Here are 13 crystals with the half-Heusler structure. The columns show longitudinal speed of sound, Debye temperature and minimum direct gap. These are calculated values. The method is PBEsol, and the program is VASP 6.6.1.

| crystal | longitudinal speed of sound (km/s) | elastic Debye temperature (K) | minimum direct gap (eV) |
|---|---|---|---|
| KNaSe | 3.56 | 188 | 2.06 |
| HfPdPb | 3.95 | 246 | 1.26 |
| NbTlPt | 4.20 | 248 | 0.69 |
| LaNiSb | 4.34 | 271 | 0.82 |
| TaInPt | 4.45 | 280 | 1.01 |
| TiGaAu | 4.56 | 290 | 0.92 |
| TiPtSn | 4.76 | 301 | 1.53 |
| TiPdSn | 5.09 | 323 | 1.24 |
| TiRuTe | 5.40 | 336 | 1.35 |
| TiNiSn | 5.65 | 409 | 1.19 |
| TiFeTe | 5.86 | 420 | 1.50 |
| VFeP | 7.97 | 630 | 1.00 |
| LiAlC | 11.06 | 1113 | 3.36 |

Among these crystals, LiAlC has the highest longitudinal speed of sound. KNaSe has the lowest one. Ranked by longitudinal speed of sound, the crystals stand in exactly the order they have when ranked by Debye temperature. Consider TiNiSn 5.65 km/s, TiPdSn 5.09 km/s, TiPtSn 4.76 km/s. One element is replaced by the next in its group. The longitudinal speed of sound goes down each time.